Computed minimum direct gap, electron affinity and ionisation energy for films that contain oxygen

Each row of the table belongs to one of 9 films that contain oxygen and gives minimum direct gap, electron affinity and ionisation energy, calculated with WC in Quantum ESPRESSO. All structures come from an earlier relaxation with r2SCAN, a different method.

```
crystal,crystal structure,film,minimum direct gap (eV),electron affinity (eV),ionisation energy (eV)
K2HBrO(100),P2_1/m,6.3 Å,3.352,1.1,4.497
MgO(001),rock salt,10.5 Å,3.723,1.5,5.222
RbBrO3(11-20),R3m,12.3 Å,4.151,2.5,6.605
HfSiO4(100),P-42_1m,4.5 Å,5.277,3.0,8.120
Bi2SeO2(101),I4/mmm,11.1 Å,1.479,3.3,4.620
CaMoO4(001),I4_1/a,8.5 Å,3.373,4.0,7.392
HfGeO4(10-10),P6_3mc,5.2 Å,1.197,4.5,5.655
Ta2O5(010),Cmmm,19.5 Å,2.011,4.7,5.625
KAlMo2O8(10-10),P-3m1,9.7 Å,0.669,5.9,6.421
```

At the top of the range, HfSiO4(100) reaches a minimum direct gap of 5.277 eV. At the bottom stands KAlMo2O8(10-10) with 0.669 eV. In most cases, the electron affinity is smaller where the minimum direct gap is larger. Compare HfSiO4(100) with K2HBrO(100): HfSiO4(100) has the larger minimum direct gap, 5.277 eV against 3.352 eV, and still its electron affinity (3.0 eV) is larger than that of K2HBrO(100) (1.1 eV).